Calculated defect formation energy and gap between filled and empty levels for point defects in crystals that contain selenium

Below you will find defect formation energy and gap between filled and empty levels of 15 point defects in crystals that contain selenium. The numbers come from r2SCAN calculations run in VASP.

```json
[
  {"crystal": "MgCd4Te2Se3", "crystal structure": "Cm", "defect": "Se vacancy (next to 4 Cd), cell of 29 atoms", "defect formation energy (eV)": 3.0, "gap between filled and empty levels (eV)": 1.69},
  {"crystal": "Zn2Cd2Se3S", "crystal structure": "Pm", "defect": "S interstitial, cell of 33 atoms", "defect formation energy (eV)": 1.2, "gap between filled and empty levels (eV)": 1.48},
  {"crystal": "ZrSeS", "crystal structure": "–", "defect": "Zr vacancy (next to 2 S and 4 Se), sheet, cell of 35 atoms", "defect formation energy (eV)": 7.1, "gap between filled and empty levels (eV)": 1.16},
  {"crystal": "ZrSnSe2S2", "crystal structure": "P-4", "defect": "Sn vacancy (next to 4 S), cell of 23 atoms", "defect formation energy (eV)": 3.4, "gap between filled and empty levels (eV)": 0.99},
  {"crystal": "Cd5SeS4", "crystal structure": "R3m", "defect": "S interstitial, cell of 31 atoms", "defect formation energy (eV)": 1.5, "gap between filled and empty levels (eV)": 0.89},
  {"crystal": "Zn6TeSe3S2", "crystal structure": "P3m1", "defect": "S-on-Se antisite (site 1 of 3), cell of 36 atoms", "defect formation energy (eV)": -0.2, "gap between filled and empty levels (eV)": 0.80},
  {"crystal": "Zn3Hg2SeS4", "crystal structure": "R3m", "defect": "Se-on-S antisite (next to 1 Hg and 3 Zn), cell of 30 atoms", "defect formation energy (eV)": 0.1, "gap between filled and empty levels (eV)": 0.71},
  {"crystal": "MgPb2Se2S", "crystal structure": "P-3m1", "defect": "Pb-on-Mg antisite, cell of 24 atoms", "defect formation energy (eV)": 1.7, "gap between filled and empty levels (eV)": 0.51},
  {"crystal": "LaTlSe2", "crystal structure": "R-3m", "defect": "Se-on-Tl antisite, cell of 28 atoms", "defect formation energy (eV)": 3.3, "gap between filled and empty levels (eV)": 0.47},
  {"crystal": "SrSe", "crystal structure": "rock salt", "defect": "Se vacancy, cell of 31 atoms", "defect formation energy (eV)": 5.2, "gap between filled and empty levels (eV)": 0.42},
  {"crystal": "InCuSe2", "crystal structure": "P-4m2", "defect": "O interstitial, cell of 33 atoms", "defect formation energy (eV)": -0.1, "gap between filled and empty levels (eV)": 0.08},
  {"crystal": "Mg2Zn4Te5Se", "crystal structure": "P3m1", "defect": "Zn-on-Te antisite (site 5 of 5), cell of 36 atoms", "defect formation energy (eV)": 4.1, "gap between filled and empty levels (eV)": 0.00},
  {"crystal": "MgIn4CdSe8", "crystal structure": "F-43m", "defect": "Mg-on-In antisite, cell of 28 atoms", "defect formation energy (eV)": -0.3, "gap between filled and empty levels (eV)": 0.00},
  {"crystal": "MgZnSe2", "crystal structure": "R-3m", "defect": "Mg vacancy, cell of 27 atoms", "defect formation energy (eV)": 4.0, "gap between filled and empty levels (eV)": 0.00},
  {"crystal": "ThSeO", "crystal structure": "P4/nmm", "defect": "Se vacancy, cell of 23 atoms", "defect formation energy (eV)": 4.3, "gap between filled and empty levels (eV)": 0.00}
]
```

Knowing the gap between filled and empty levels of a crystal here tells you little about its defect formation energy. For defect formation energy, the range runs from -0.3 eV for the Mg-on-In antisite in MgIn4CdSe8 up to 7.1 eV for the Zr vacancy in ZrSeS. The defects are neutral, and their energies are for atoms exchanged with the pure elements.